What follows is a table of 17 films that contain nitrogen with their minimum direct gap and ionisation energy, each value calculated with PW91 in Quantum ESPRESSO 7.5. Before these calculations, the structures were relaxed with PBEsol.

| crystal | crystal structure | film | minimum direct gap (eV) | ionisation energy (eV) |
|---|---|---|---|---|
| Si2CN4(100) | Aea2 | 13.8 Å | 3.8 | 6.6 |
| RbC2N3(010) | Pbcm | 9.8 Å | 4.5 | 6.2 |
| ZrSiN2F2(010) | – | 7 Å, F at the surface | 2.8 | 6.0 |
| Zr3Si3N6Cl2F4(010) | – | 7 Å, Cl at the surface | 2.9 | 5.9 |
| Si3N4(0001) | P6_3/m | 7.3 Å | 1.9 | 5.8 |
| Zr3Si3Br2N6F4(010) | – | 7 Å, Br at the surface | 2.9 | 5.8 |
| GaAlN2(11-20) | – | 8 Å, Al at the surface | 2.2 | 5.7 |
| AlN(10-10) | wurtzite | 13.5 Å | 2.9 | 5.7 |
| Zr3Si3H2N6F4(010) | – | 7 Å, H at the surface | 2.6 | 5.6 |
| Al3Ga5In2N10(11-20) | – | 8 Å, In at the surface | 1.5 | 5.5 |
| InN(11-20) | wurtzite | 5.3 Å | 0.4 | 5.3 |
| AlBN2(010) | Pmc2_1 | 20.1 Å | 2.1 | 5.3 |
| HfNF(110) | half-Heusler | 16.3 Å | 3.4 | 5.0 |
| Sc2Al3Ga5N10(11-20) | – | 8 Å, Sc at the surface | 2.1 | 4.5 |
| Cs2NF(100) | – | 7 Å, Cs at the surface | 0.7 | 4.1 |
| Y2Al3Ga5N10(11-20) | – | 8 Å, Y at the surface | 1.7 | 3.7 |
| YScN2(110) | P4/mmm | 4.7 Å | 0.4 | 2.8 |

The minimum direct gap follows the ionisation energy fairly well, in the sense that crystals whose ionisation energy is higher mostly have a larger minimum direct gap too. Si3N4(0001) and HfNF(110) go against the trend. With an ionisation energy of 5.8 eV, Si3N4(0001) lies above HfNF(110) at 5.0 eV, while its minimum direct gap is smaller, at 1.9 eV against 3.4 eV. No crystal in the table has an ionisation energy above that of Si2CN4(100), which is 6.6 eV, or below that of YScN2(110), which is 2.8 eV. If you separate out the 6 crystals that contain silicon, their mean ionisation energy is 6.0 eV, against 4.9 eV for the remaining ones.